**On the density of states near the Fermi level and substitution energy of point defects in crystals that contain tin**

The following table contains the density of states near the Fermi level and substitution energy of 11 point defects in crystals that contain tin. These values were obtained by calculation with PBEsol, run in GPAW.

| crystal | crystal structure | defect | DOS within 0.4 eV of the Fermi level (states/eV per atom) | substitution energy (eV) |
|---|---|---|---|---|
| Si2Ge3Sn | P3m1 | Bi-doped, cell of 24 atoms | 0.16 | 0.9 |
| Li7Sn2 | Cmmm | In-doped, cell of 36 atoms | 0.21 | 0.9 |
| Si5Ge2Sn | P3m1 | Sb-doped, cell of 32 atoms | 0.18 | 0.7 |
| Ge4Sn | R3m | Sb-doped, cell of 30 atoms | 0.14 | 0.6 |
| GeSn | R3m | P-doped, cell of 30 atoms | 0.22 | 0.5 |
| Si3Ge4Sn | P3m1 | P-doped, cell of 32 atoms | 0.14 | 0.4 |
| In2Au2SnSb | Pmm2 | Zn-doped, cell of 24 atoms | 0.38 | 0.1 |
| SiGeSn | P3m1 | Ga-doped, cell of 24 atoms | 0.13 | 0.0 |
| SnC | R-3m | Li-doped, cell of 28 atoms | 0.17 | -0.5 |
| NiCu2SnSe4 | I-4 | Al-doped, cell of 32 atoms | 0.62 | -0.9 |
| Ca2SnPCl3 | P4/mmm | S-doped, cell of 28 atoms | 0.16 | -1.0 |

Within this table, the density of states near the Fermi level showed no consistent dependence on the substitution energy.